Calculations with r2SCAN+rVV10 in VASP give the gap between filled and empty levels and maximum atomic spin moment of 13 point defects in crystals that contain aluminium, collected in the table. The crystal structures were relaxed beforehand with r2SCAN.

```
crystal     crystal structure                                              defect  gap between filled and empty levels (eV)  max. spin moment of an atom (μB)
Al7As6P                   R3m          As vacancy (site 6 of 6), cell of 41 atoms                                       0.0                             0.086
AlIn2N3                  P3m1                          Hg-doped, cell of 24 atoms                                       0.0                             0.384
AlN                  wurtzite                          Ge-doped, cell of 48 atoms                                       0.0                             0.312
Al2SiO5                   P-1                          Mg-doped, cell of 32 atoms                                       0.0                             0.118
Al2InBP4                   Cm           P vacancy (site 3 of 4), cell of 31 atoms                                       0.0                             0.182
LaAlO3                   R-3c                                              25% Pb                                       0.1                             0.279
Al2O3                     R3m                          Pb-doped, cell of 35 atoms                                       0.2                             0.251
Al8SbAs7                   C2                                            3.57% Sn                                       0.2                             0.279
Al2CuAsSe2              I-4m2                          Bi-doped, cell of 30 atoms                                       0.3                             0.224
MgAl2O4                spinel                          Ge-doped, cell of 56 atoms                                       0.4                             0.355
AlGaTe2                     –                                       20% Pb, sheet                                       0.4                             0.154
AlGaB2N4                 Amm2  N vacancy (next to 2 Al and 2 B), cell of 31 atoms                                       1.0                             0.170
KAlSiO4                  P6_3                          Sb-doped, cell of 42 atoms                                       1.1                             0.177
```

Hg-doped AlIn2N3 has the largest maximum atomic spin moment in the table at 0.384 μB, while the As vacancy in Al7As6P has the smallest at 0.086 μB. Across these crystals, the gap between filled and empty levels does not follow the maximum atomic spin moment in any evident way.